I calculated the maximum atomic spin moment, Fermi velocity and density of states near the Fermi level for 11 crystals of two elements with PBE, using PySCF, and put the results in the table below. Before these calculations, the structures had been relaxed with PBEsol, which is another method.

```
crystal  structure  max. spin moment of an atom (μB)  mean Fermi velocity (×10⁵ m/s)  DOS within 0.2 eV of the Fermi level (states/eV per atom)
CoF3     ReO3 type                             2.791                             2.2                                                        1.0
CoAg       WC type                             1.749                             3.8                                                        0.9
CoBr3    ReO3 type                             1.772                             2.1                                                        1.9
CoPt       WC type                             1.902                             3.9                                                        0.9
CrAs     NiAs type                             2.752                             4.3                                                        0.5
CoCl3    ReO3 type                             1.868                             2.3                                                        1.5
FeGe      P6_3/mmc                             2.175                             3.0                                                        0.9
PrO2      fluorite                             1.778                             0.3                                                        2.5
ErZn     CsCl type                             3.117                             3.2                                                        1.0
ErSc       WC type                             2.550                             0.6                                                        6.3
DyAs     rock salt                             5.062                             0.7                                                        3.1
```

At the top end for maximum atomic spin moment is DyAs with 5.062 μB. At the bottom is CoAg with 1.749 μB. In this set, knowing the maximum atomic spin moment doesn't tell you much about the density of states near the Fermi level. The mean maximum atomic spin moment is 2.016 μB among the 5 crystals that contain cobalt and 2.906 μB among the remaining ones.